Using the unnamed code with r2SCAN, we computed Fermi velocity and density of states at the Fermi level for 8 crystals of space group R-3m. The values follow. Relaxation of the structures was done earlier with PBEsol. Only the mean atomic mass is not a calculated quantity, as it is set by the formula.

\begin{tabular}{lrrr}
\hline
crystal & mean Fermi velocity (×10⁵ m/s) & mean atomic mass (u) & DOS at the Fermi level (states/eV per atom) \\
\hline
MgCrO2 & 1.45 & 27.07 & 0.9 \\
MgCuO2 & 1.16 & 29.96 & 1.0 \\
YNbC2 & 5.49 & 51.46 & 0.2 \\
LaNbC2 & 4.84 & 63.96 & 0.2 \\
TiTaSi2 & 4.81 & 71.25 & 0.6 \\
TaMoC2 & 6.38 & 75.23 & 0.4 \\
ZrTaSi2 & 5.21 & 82.09 & 0.6 \\
HfTaSi2 & 5.48 & 103.90 & 0.5 \\
\hline
\end{tabular}

Broadly, a crystal with a higher Fermi velocity has a lower density of states at the Fermi level. An exception: HfTaSi2 has the higher Fermi velocity (5.48 ×10⁵ m/s against 4.84 ×10⁵ m/s for LaNbC2) but a higher density of states at the Fermi level (0.5 states/eV per atom against 0.2 states/eV per atom). Mean Fermi velocity: 5.47 ×10⁵ m/s for the 4 crystals that contain tantalum, 3.23 ×10⁵ m/s for the others. The highest Fermi velocity belongs to TaMoC2 (6.38 ×10⁵ m/s), the lowest to MgCuO2 (1.16 ×10⁵ m/s). With almost equal Fermi velocities of 4.84 ×10⁵ m/s and 4.81 ×10⁵ m/s, LaNbC2 and TiTaSi2 still differ clearly in density of states at the Fermi level: 0.2 states/eV per atom against 0.6 states/eV per atom.